Computed effective electron mass and minimum direct gap for crystals that contain gallium

For 15 crystals that contain gallium, the effective electron mass and minimum direct gap were obtained from PBEsol calculations in VASP and are collected in the following table. The mean atomic mass was obtained from the formula and not from the calculations.

| crystal | structure | electron mass (mₑ) | minimum direct gap (eV) | mean atomic mass (u) |
|---|---|---|---|---|
| YAlGa2O6 | R3 | 0.336 | 3.4 | 35.1 |
| Sc2AlGa3N6 | P31m | 0.226 | 2.5 | 34.2 |
| Ga8GeSnO16 | P-1 | 0.255 | 2.2 | 38.7 |
| ScGaO3 | cubic perovskite | 0.661 | 2.2 | 32.5 |
| Sc2AlGa2N5 | C2/m | 0.467 | 1.5 | 32.6 |
| Sc2AlGaP4 | P3m1 | 1.569 | 1.5 | 38.8 |
| CsGaTe2 | C2/c | 0.337 | 1.4 | 114.5 |
| Al3GaInP5 | Imm2 | 0.362 | 1.3 | 42.0 |
| AlGa2In2N5 | Imm2 | 0.119 | 0.9 | 46.6 |
| AlGa2As3 | P-4m2 | 0.052 | 0.8 | 65.2 |
| Al2GaIn5N8 | Cm | 0.091 | 0.5 | 50.6 |
| Ga5AsP3N | Imm2 | 0.075 | 0.5 | 53.0 |
| GaIn2BAs4 | I-4 | 0.034 | 0.4 | 76.2 |
| Al7GaSb4As4 | Cm | 0.119 | 0.4 | 65.3 |
| Ga4As2PN | I-4 | 0.057 | 0.4 | 59.2 |

The 3 crystals that contain oxygen have a mean minimum direct gap of 2.6 eV, compared with 1.0 eV for the others. A higher mean atomic mass is generally accompanied by a smaller minimum direct gap, although the trend is not strict. A deviation is observed for CsGaTe2 compared with Al2GaIn5N8. Its mean atomic mass is higher (114.5 u against 50.6 u), but its minimum direct gap (1.4 eV) is larger than that of Al2GaIn5N8 (0.5 eV).